Crystals of space group Immm that contain oxygen and their calculated mean nearest-neighbour distance, density and maximum atomic spin moment

We list below the mean nearest-neighbour distance, density and maximum atomic spin moment of 11 crystals of space group Immm that contain oxygen. None of these numbers is measured: all come from r2SCAN calculations run in the unnamed plane-wave code.

| crystal | mean nearest-neighbour distance (Å) | density (g/cm³) | max. spin moment of an atom (μB) |
|---|---|---|---|
| BaY2NiO5 | 2.209 | 6.135 | 1.625 |
| HfVSn2O8 | 1.993 | 7.056 | 0.889 |
| HfV3O8 | 1.921 | 6.087 | 0.952 |
| Sr2MnO3 | 2.137 | 5.237 | 3.167 |
| Ti3VO8 | 1.932 | 4.356 | 0.853 |
| Mg2NiO3 | 2.089 | 4.682 | 1.636 |
| Li2CuO2 | 1.937 | 3.752 | 0.641 |
| Ti3WO8 | 1.960 | 5.900 | 0.589 |
| BaSrFe6O8 | 2.062 | 4.831 | 3.331 |
| Ti2NbVO8 | 1.964 | 4.750 | 1.443 |
| BaSrCo6O8 | 1.983 | 5.319 | 2.287 |

Of all the crystals in the table, BaSrFe6O8 has the largest maximum atomic spin moment, 3.331 μB, and Ti3WO8 the smallest, 0.589 μB. Crystals with a larger mean nearest-neighbour distance mostly have a larger maximum atomic spin moment as well. One exception: BaY2NiO5 has a larger mean nearest-neighbour distance than BaSrFe6O8 (2.209 Å against 2.062 Å), while its maximum atomic spin moment is smaller (1.625 μB against 3.331 μB). HfVSn2O8 and BaSrCo6O8 have nearly the same mean nearest-neighbour distance, 1.993 Å and 1.983 Å, but clearly different maximum atomic spin moments: 0.889 μB and 2.287 μB. Averaged over the 3 crystals that contain strontium, the maximum atomic spin moment is 2.928 μB, compared with 1.079 μB for the remaining crystals. Whether all of these crystals can be made is not something these calculations reveal. Some exist only on paper.